Listed below are 10 crystals that contain niobium together with their mean nearest-neighbour distance, maximum zone-centre phonon frequency without LO shift and bulk modulus, as calculated in the unnamed code at the PBEsol level.

| crystal | mean nearest-neighbour distance (Å) | max. phonon at Γ, no LO shift (cm⁻¹) | bulk modulus (GPa) |
|---|---|---|---|
| NbGaPb2O6 (Amm2) | 2.036 | 702.04 | 127 |
| ZrNbC (R3m) | 2.205 | 623.63 | 171 |
| Nb2Au3 (I4/mmm) | 2.854 | 203.80 | 193 |
| Nb3P2C (R32) | 2.414 | 418.81 | 215 |
| TaNbMo2 (P4/mmm) | 2.766 | 260.02 | 241 |
| Ta2NbC3 (P-62c) | 2.153 | 797.34 | 270 |
| ZrNb2CN2 (I4/mmm) | 2.199 | 667.25 | 294 |
| NbVC2 (P4/mmm) | 2.148 | 679.15 | 316 |
| HfNb3CN3 (Pm-3m) | 2.214 | 563.51 | 318 |
| TaNbMoC3 (I4mm) | 2.179 | 674.14 | 337 |

The maximum zone-centre phonon frequency without LO shift and the mean nearest-neighbour distance tend to move in opposite directions: a higher maximum zone-centre phonon frequency without LO shift mostly goes with a smaller mean nearest-neighbour distance. Compare Ta2NbC3 with NbGaPb2O6. The maximum zone-centre phonon frequency without LO shift is 797.34 cm⁻¹ for Ta2NbC3 and 702.04 cm⁻¹ for NbGaPb2O6, so Ta2NbC3 has the higher maximum zone-centre phonon frequency without LO shift, but its mean nearest-neighbour distance is larger: 2.153 Å against 2.036 Å.